# Values of Poisson's ratio and minimum optical phonon frequency for crystals that contain silicon

Each row holds one of 10 crystals that contain silicon. The columns give Poisson's ratio and minimum optical phonon frequency. The values come from calculations with PET-MAD-S 1.6 in UPET.

| crystal | Poisson's ratio | min. optical phonon at Γ (cm⁻¹) |
|---|---|---|
| BSi2As (I-42d) | 0.211 | 156.32 |
| CaSi6N8 (Imm2) | 0.212 | 73.61 |
| Si5GeSn2 (P3m1) | 0.280 | 39.07 |
| Si3Ge3N8 (R3) | 0.269 | 177.22 |
| TiIrSi2 (P2_1/m) | 0.318 | 90.07 |
| HfTaSi (Pnma) | 0.226 | 90.15 |
| Th2SiGe (Pmc2_1) | 0.286 | 73.17 |
| HfSiC2 (P-4m2) | 0.338 | 247.48 |
| Si5Ge6Sn (C2) | 0.256 | 78.53 |
| Pd6Si2Ge (P-6) | 0.383 | 58.34 |

In this table the Poisson's ratio and the minimum optical phonon frequency show no clear relation. Of the crystals in the table, Pd6Si2Ge has the highest Poisson's ratio, at 0.383. The lowest Poisson's ratio belongs to BSi2As, at 0.211.